This table holds the mean nearest-neighbour distance and minimum optical phonon frequency for 9 crystals of space group I4/mcm. None of it is measured: the numbers were computed with MACE-MPA-0, using MACE.

| crystal | mean nearest-neighbour distance (Å) | min. optical phonon at Γ (cm⁻¹) |
|---|---|---|
| Na2Au | 3.01 | 55 |
| Th2Cu | 3.04 | 41 |
| MgSb2 | 2.97 | −45 |
| CdPbSe2 | 2.87 | −50 |
| AgAs2 | 2.52 | −115 |
| CaZrO3 | 2.18 | −170 |
| ScBiO3 | 2.16 | −200 |
| LaLuO3 | 2.22 | −208 |
| MgTiO3 | 2.00 | −266 |

If you sort by minimum optical phonon frequency, you will see the mean nearest-neighbour distance climb along with it for most of the crystals, though not for every one. Take Na2Au (minimum optical phonon frequency 55 cm⁻¹, mean nearest-neighbour distance 3.01 Å) and Th2Cu (minimum optical phonon frequency 41 cm⁻¹, mean nearest-neighbour distance 3.04 Å). The first has the higher minimum optical phonon frequency, but its mean nearest-neighbour distance is smaller, which goes against the trend. The mean nearest-neighbour distance ranges from 2.00 Å for MgTiO3 up to 3.04 Å for Th2Cu.

Read the minus signs in the frequency column as imaginary frequencies. A structure that shows one is not stable in this form, however reasonable it looks otherwise.